# Results for crystals of space group C2/c: density and mean nearest-neighbour distance

For this table we calculated the density and mean nearest-neighbour distance of 8 crystals of space group C2/c, using PET-OMAD-S as implemented in UPET 0.3.1. Unlike the other columns, the mean atomic mass is worked out from the formula alone.

```
crystal   density (g/cm³)  mean atomic mass (u)  mean nearest-neighbour distance (Å)
CO2                 3.157                  14.7                                 1.37
SiO2                2.190                  20.0                                 1.62
GeO2                3.654                  34.9                                 1.74
InCuW2O8            8.089                  56.2                                 1.90
Y2GeO5              4.926                  41.3                                 1.92
ScTaO4              7.374                  48.3                                 1.94
SbSe2               5.665                  93.2                                 2.69
Al2Ga               4.155                  41.2                                 2.83
```

At the upper end of the density range is InCuW2O8, with 8.089 g/cm³. At the lower end is SiO2, with 2.190 g/cm³. As a rule of thumb for this set, the higher the density, the higher the mean atomic mass, with some exceptions. One exception is CO2. Its density is higher than that of SiO2 (3.157 g/cm³ against 2.190 g/cm³), yet its mean atomic mass is lower (14.7 u against 20.0 u). Even with heavier atoms, SiO2 is less dense than CO2, since its volume per atom of 15.18 Å³ is larger than the 7.72 Å³ of CO2. There is no consistent trend in the density through CO2 3.157 g/cm³, SiO2 2.190 g/cm³, GeO2 3.654 g/cm³, even though only one element changes, down a single group.